The table lists the electron affinity, ionisation energy and band gap of 7 films with (11-20) faces, calculated with PBEsol in VASP 6.6.1.

| crystal | crystal structure | film | electron affinity (eV) | ionisation energy (eV) | band gap (eV) |
|---|---|---|---|---|---|
| AlP(11-20) | wurtzite | 3.9 Å | 3.849 | 6.0 | 2.16 |
| BN(11-20) | wurtzite | 3.8 Å | 4.151 | 6.2 | 2.10 |
| Zn5Te4Se(11-20) | R3m | 8.5 Å | 3.524 | 5.3 | 1.75 |
| SiGe(11-20) | wurtzite | 7.8 Å, H-capped | 3.151 | 4.8 | 1.61 |
| CaScTlN2(11-20) | R3m | 5.1 Å | 2.557 | 3.7 | 1.17 |
| YScAl2N4(11-20) | R-3m | 7.8 Å | 2.663 | 3.4 | 0.74 |
| ZnSnTeSe(11-20) | R3m | 6.1 Å | 4.353 | 4.6 | 0.21 |

Of all entries, AlP(11-20) has the largest band gap (2.16 eV) and ZnSnTeSe(11-20) the smallest band gap (0.21 eV). A higher ionisation energy mostly goes with a larger band gap in this table. BN(11-20) has a higher ionisation energy than AlP(11-20), 6.2 eV against 6.0 eV. Its band gap is nevertheless smaller, 2.10 eV against 2.16 eV.